Minimum direct gap and electron affinity of films with (11-20) faces that contain sulfur

Below are minimum direct gap and electron affinity of 7 films with (11-20) faces that contain sulfur. All values were calculated in VASP 6.6.1 with PBEsol.

| crystal | crystal structure | film | minimum direct gap (eV) | electron affinity (eV) |
|---|---|---|---|---|
| ZrHgS3(11-20) | R-3c | 6.6 Å | 0.718 | 5.375 |
| Mg2ZnS3(11-20) | P-3m1 | 9.1 Å | 0.983 | 4.039 |
| Cd5TeSeS3(11-20) | R3m | 6.4 Å | 1.575 | 4.062 |
| KInS2(11-20) | R-3m | 5.8 Å | 1.749 | 2.866 |
| Zn7Al7As2P5S7(11-20) | – | 13 Å, As at the surface | 1.986 | 4.090 |
| NaYSO(11-20) | P3m1 | 6.4 Å | 2.791 | 2.114 |
| ZnBeS2(11-20) | R3m | 3.6 Å | 3.749 | 2.771 |

Crystals with a larger minimum direct gap mostly have a smaller electron affinity. Zn7Al7As2P5S7(11-20) is an exception: its minimum direct gap is larger than that of Mg2ZnS3(11-20) (1.986 eV against 0.983 eV), yet its electron affinity is larger (4.090 eV against 4.039 eV). The minimum direct gap ranges from 0.718 eV for ZrHgS3(11-20) to 3.749 eV for ZnBeS2(11-20).